### Density, mean nearest-neighbour distance and formation energy in crystals of four elements

This entry collects density, mean nearest-neighbour distance and formation energy for 12 crystals of four elements. None of the values is measured: I calculated all of them in VASP 6.6.1 with r2SCAN.

| crystal | structure | density (g/cm³) | mean nearest-neighbour distance (Å) | formation energy (eV/atom) |
|---|---|---|---|---|
| Hf3Ti2WN6 | C2/m | 11.650 | 2.17 | -1.6385 |
| TiTaSiC | R3m | 8.250 | 2.29 | -0.6121 |
| Hg4Te2SeS | P3m1 | 7.652 | 2.70 | -0.1712 |
| Ti2WSi3Ge3 | C2 | 7.364 | 2.58 | -0.3196 |
| Cu2HgGeTe4 | Ama2 | 6.525 | 2.59 | -0.0953 |
| SrLaCuO4 | Cmcm | 6.399 | 2.11 | -2.5182 |
| Sr2NiSeO6 | I4/m | 5.902 | 1.99 | -1.9332 |
| SrTl2PbI6 | C2/m | 5.657 | 3.30 | -1.2659 |
| ZnSnSbAs | I2_12_12_1 | 5.572 | 2.57 | -0.1595 |
| Ca8Bi3SbO2 | Amm2 | 4.952 | 2.71 | -1.7700 |
| Ba2MgWS6 | Fm-3m | 4.826 | 2.60 | -1.4745 |
| Al3B2As2P3 | R3m | 3.224 | 2.18 | -0.3127 |

Between mean nearest-neighbour distance and density there is no evident link in these data. Taking only the 3 crystals that contain titanium, I get a mean density of 9.088 g/cm³. For the rest the mean is 5.634 g/cm³.